**A table of transverse speed of sound, elastic constant C33 and formation energy for crystals that contain molybdenum**

For 8 crystals that contain molybdenum, the transverse speed of sound, elastic constant C33 and formation energy were calculated with PET-OMat-S in UPET 0.3.1, and the table gathers the results.

```
crystal            transverse speed of sound (km/s)  C33 (GPa)  formation energy (eV/atom)
TiMoC (P3m1)                                    3.6      371.3                     -0.5132
Zr2Nb2MoC5 (R-3m)                               4.6      437.9                     -0.5578
Cs2MoBr3Cl3 (R3m)                               1.0       15.4                     -1.4845
TiMoGe (P3m1)                                   2.0      211.3                      0.0038
Zr2MoN3 (P-3m1)                                 3.4      390.8                     -1.2726
WMoSiC (P3m1)                                   3.6      462.1                     -0.0905
TiMoSi (P3m1)                                   2.2      219.0                     -0.0480
ZrCrMo4N6 (P3m1)                                4.6      645.0                     -0.6058
```

Crystals with a higher transverse speed of sound tend to have a higher elastic constant C33 as well. The rule does not hold for every pair. TiMoC has a higher transverse speed of sound than Zr2MoN3 (3.6 km/s against 3.4 km/s), yet a lower elastic constant C33 (371.3 GPa against 390.8 GPa).

Replacing one element, step by step, by the one below it in the same group lowers the elastic constant C33 throughout: TiMoC 371.3 GPa, TiMoSi 219.0 GPa, TiMoGe 211.3 GPa. The 3 crystals that contain zirconium have a mean elastic constant C33 of 491.2 GPa, against 255.8 GPa for the rest.

Some of the crystals in this list exist only on paper, and calculations of this kind do not reveal which of them can be made.